The minimum direct gaps shown here for 9 crystals that contain beryllium are calculated values. GPAW was used, with PBEsol+D3 as the method. All structures had been relaxed beforehand, with r2SCAN. The mean atomic mass column is obtained from the formula alone, not from the calculations.

| crystal | structure | minimum direct gap (eV) | mean atomic mass (u) |
|---|---|---|---|
| MgBeHgS3 | P3m1 | 1.2 | 55.01 |
| Zn3BeS4 | P3m1 | 2.5 | 41.67 |
| Be2InCuS4 | I-42m | 1.5 | 40.58 |
| BeO | P4_2/mnm | 7.2 | 12.51 |
| BeCd4Te3Se2 | Cm | 0.5 | 99.94 |
| BeS | wurtzite | 5.3 | 20.54 |
| Be2GaCuS4 | I-42m | 2.3 | 34.94 |
| Be3Cd3SeS5 | P3m1 | 1.5 | 50.29 |
| LiBeSb | P6_3mc | 1.4 | 45.90 |

When the crystals are compared by mean atomic mass, those with the higher values are mostly found to have a smaller minimum direct gap. An exception is found for Zn3BeS4 and Be2InCuS4: the mean atomic mass of Zn3BeS4 is higher (41.67 u against 40.58 u), yet its minimum direct gap is larger (2.5 eV against 1.5 eV).